Computed effective electron mass and minimum direct gap of crystals of space group C2/m

This table collects calculated effective electron mass and minimum direct gap for 13 crystals of space group C2/m. The calculations used LAK and were carried out in VASP 6.6.1. The calculations use geometries relaxed earlier with PBEsol. The mean atomic mass is computed from the formula and is not an output of the calculations.

| crystal | electron mass (mₑ) | minimum direct gap (eV) | mean atomic mass (u) |
|---|---|---|---|
| Zr3Hf2O10 | 1.0 | 4.316 | 53 |
| Hf2Ti3O10 | 1.5 | 2.159 | 44 |
| Si3Ge2 | 0.3 | 1.385 | 46 |
| ScAlN2 | 0.6 | 2.432 | 25 |
| Ge2OF5 | 0.6 | 4.617 | 32 |
| Y2ScGaN4 | 0.3 | 1.968 | 44 |
| Mg3HgF8 | 0.7 | 4.126 | 35 |
| Y2ScInN4 | 0.4 | 2.019 | 49 |
| TiZnO3 | 1.4 | 4.091 | 32 |
| V2CdO6 | 4.0 | 2.998 | 34 |
| CdPb5Te6 | 0.2 | 1.395 | 160 |
| Pb2OF5 | 0.4 | 1.892 | 66 |
| Y2ScAlN4 | 0.3 | 1.877 | 38 |

Across the table, V2CdO6 is at the top end of the effective electron mass range with 4.0 mₑ, and CdPb5Te6 is at the bottom end with 0.2 mₑ. Ranked by minimum direct gap, the crystals largely follow the same ranking in effective electron mass, but the match is not exact. Ge2OF5 is an exception to this: its minimum direct gap is larger than that of Hf2Ti3O10 (4.617 eV against 2.159 eV), yet its effective electron mass is smaller (0.6 mₑ against 1.5 mₑ).